# Results table: Poisson's ratio and birefringence of crystals of space group P3m1

The table below lists the Poisson's ratio and birefringence of 6 crystals of space group P3m1, calculated with r2SCAN in the unnamed code.

| crystal | Poisson's ratio | birefringence, extraordinary less ordinary index |
|---|---|---|
| Rb2KTa2NbO9 | 0.38 | -0.065 |
| Al2GaN3 | 0.25 | 0.036 |
| MgZnO2 | 0.35 | -0.026 |
| Al2AsP | 0.26 | 0.000 |
| GeC | 0.17 | 0.035 |
| ScAl3Ga2N6 | 0.29 | 0.002 |

Crystals with a higher Poisson's ratio mostly have a lower birefringence, though not in every case. Compare Al2GaN3 with GeC. The Poisson's ratio of Al2GaN3 is higher (0.25 against 0.17), yet its birefringence (0.036) is higher than that of GeC (0.035). Of all entries, Rb2KTa2NbO9 has the highest Poisson's ratio at 0.38, while GeC has the lowest at 0.17.